Computed values of band gaps: crystals that contain scandium

Calculations with LDA (VWN) in FLEUR gave the band gaps shown here for 8 crystals that contain scandium. The calculations used structures previously relaxed with r2SCAN. The mean atomic mass is not a calculated result. It follows from the chemical formula.

| crystal | structure | mean atomic mass (u) | band gap (eV) |
|---|---|---|---|
| La2ScBiO6 | Fm-3m | 62.8 | 0.197 |
| ScNi2 | cubic Laves | 54.1 | 0.000 |
| LaSc2BiO6 | P4/mmm | 53.4 | 1.829 |
| Sc3InN4 | P-43m | 38.2 | 2.161 |
| Sc2S3 | C2/m | 37.2 | 1.012 |
| ScGaN2 | P4/nmm | 35.7 | 0.327 |
| ScZnGaO4 | R3m | 34.9 | 2.400 |
| YScV2O8 | I-4 | 30.3 | 2.441 |

Where the mean atomic mass is higher, the band gap is mostly smaller. The tendency does not hold in every case. Compare LaSc2BiO6 and ScGaN2: the former has the higher mean atomic mass (53.4 u against 35.7 u), but its band gap is larger (1.829 eV against 0.327 eV).

The largest band gap in the table belongs to YScV2O8 (2.441 eV), the smallest band gap to ScNi2 (0.000 eV). Although ScNi2 and LaSc2BiO6 are close in mean atomic mass, at 54.1 u and 53.4 u, they differ clearly in band gap, at 0.000 eV and 1.829 eV. LDA (VWN) usually underestimates band gaps relative to measurement.